The table below gives the effective hole mass, elastic constant C11, density and transverse speed of sound of 11 crystals that contain niobium, as calculated with PBEsol in VASP.

```
crystal	hole mass (mₑ)	C11 (GPa)	density (g/cm³)	transverse speed of sound (km/s)
NbCu3Te3Se (R3m)	0.36	75.2	6.341	1.95
NbCu3Se4 (P-43m)	0.58	86.2	5.685	2.09
NbRuBi (half-Heusler)	0.65	253.5	11.054	2.19
NbRhPb (half-Heusler)	0.43	236.8	11.181	2.22
NbFeBi (half-Heusler)	0.95	300.7	10.965	2.38
NbInPt (half-Heusler)	0.18	242.7	11.243	2.42
NbCu3S4 (P-43m)	0.75	105.8	4.283	2.56
NbAlPb2O6 (Fm-3m)	0.42	292.2	8.748	3.31
ScNbGe2O8 (I-4m2)	2.64	349.8	5.089	4.09
LuNbSi2O8 (I-4m2)	2.33	410.1	5.829	4.21
KNbO2 (P6_3/mmc)	0.52	322.0	5.477	4.21
```

- A tendency can be seen for the transverse speed of sound to be higher where the elastic constant C11 is higher.
- This does not hold for NbRuBi and NbCu3S4. The elastic constant C11 of NbRuBi is higher (253.5 GPa against 105.8 GPa), but its transverse speed of sound is lower, at 2.19 km/s against 2.56 km/s.
- For the 3 crystals that contain copper, the mean elastic constant C11 is 89.1 GPa. For the remaining ones, it is 301.0 GPa.